Here are 10 crystals of space group P2/m that contain oxygen with their band gaps. The values come from PBEsol calculations run in VASP 6.6.1. Structural relaxation was done separately, with PBE, before any of these values were calculated. The values for mean atomic mass follow from the formula alone and weren't calculated.

| crystal | mean atomic mass (u) | band gap (eV) |
|---|---|---|
| Ta3RhO8 | 64.5 | 0.000 |
| ZrHf3O8 | 62.9 | 3.638 |
| Ti3SiO8 | 25.0 | 1.415 |
| SiGeSn2O8 | 38.8 | 1.098 |
| Hf3SiO8 | 57.6 | 2.808 |
| ZrTi3O8 | 30.2 | 1.878 |
| HfTi3O8 | 37.5 | 1.886 |
| Mg3ZnO4 | 25.3 | 2.607 |
| SiGe3O8 | 31.2 | 1.828 |
| SiSn3O8 | 42.7 | 1.032 |

At the top end for band gap is ZrHf3O8 with 3.638 eV. At the bottom is Ta3RhO8 with 0.000 eV. Comparing the mean atomic mass with the band gap across the table, there is no clear pattern. Taking the 3 crystals that contain hafnium as one group, their mean band gap is 2.777 eV, while the other crystals average 1.408 eV.